## Point defects in crystals that contain iodine: distance to the site's neighbours and maximum gap near the Fermi level

The table below lists the distance to the site's neighbours and maximum gap near the Fermi level of 8 point defects in crystals that contain iodine, calculated with PBE+D3(BJ) in Quantum ESPRESSO 7.5.

\begin{tabular}{lrrrr}
\hline
crystal & crystal structure & defect & mean distance to neighbours (Å) & max. gap near the Fermi level (eV) \\
\hline
BeI2 & Ibam & 10\% B & 2.394 & 2.30 \\
CdI2 & P3m1 & 4.17\% Se & 2.718 & 1.97 \\
MgCdI2Br2 & Pmm2 & 25\% Te & 2.775 & 1.72 \\
SbSI & Pnma & Bi-doped, cell of 24 atoms & 2.745 & 1.55 \\
Cd2Hg2I5Cl3 & Pmm2 & Au-doped, cell of 24 atoms & 2.734 & 0.94 \\
CuI & P3m1 & 16.7\% Te & 2.587 & 0.71 \\
CdHgI4 & P-4m2 & 12.5\% Te & 2.780 & 0.69 \\
BiI & C2/m & Br-doped, cell of 24 atoms & 2.943 & 0.59 \\
\hline
\end{tabular}

Crystals with a larger maximum gap near the Fermi level mostly have a smaller distance to the site's neighbours. Not every pair follows this. For MgCdI2Br2 with 25% Te and CuI with 16.7% Te the maximum gap near the Fermi level is 1.72 eV and 0.71 eV, and the distance to the site's neighbours is 2.775 Å and 2.587 Å, so MgCdI2Br2 with 25% Te has the larger maximum gap near the Fermi level but the larger distance to the site's neighbours. The maximum gap near the Fermi level ranges from 0.59 eV for Br-doped BiI up to 2.30 eV for BeI2 with 10% B.